For 9 crystals that contain oxygen I ran TPSS calculations in VASP 6.6.1. The table gives the resulting density of states near the Fermi level and degree of spin polarisation near the Fermi level. The mean atomic mass is not a calculated result. It follows from the formula.

| crystal | DOS within 0.2 eV of the Fermi level (states/eV per atom) | degree of spin polarisation (%) | mean atomic mass (u) |
|---|---|---|---|
| SrTi3O6 (R32) | 0.45 | 94.35 | 32.7 |
| FeO (rock salt) | 0.65 | 99.59 | 35.9 |
| SrRuO3 (cubic perovskite) | 0.33 | 31.65 | 47.3 |
| LaVO3 (cubic perovskite) | 0.63 | 88.49 | 47.6 |
| CeVO3 (cubic perovskite) | 1.58 | 90.58 | 47.8 |
| NdVO3 (cubic perovskite) | 1.56 | 85.64 | 48.6 |
| CrPbO3 (cubic perovskite) | 0.56 | 99.99 | 61.4 |
| PrO (rock salt) | 2.62 | 84.96 | 78.5 |
| TaRuPb2O6 (P4/mmm) | 0.24 | 75.10 | 79.2 |

Sorting by degree of spin polarisation near the Fermi level gives no clear order in the density of states near the Fermi level. Compare NdVO3 and PrO: degree of spin polarisation near the Fermi level 85.64 % and 84.96 %, nearly equal. Density of states near the Fermi level 1.56 states/eV per atom and 2.62 states/eV per atom, clearly apart. The density of states near the Fermi level ranges from 0.24 states/eV per atom for TaRuPb2O6 to 2.62 states/eV per atom for PrO.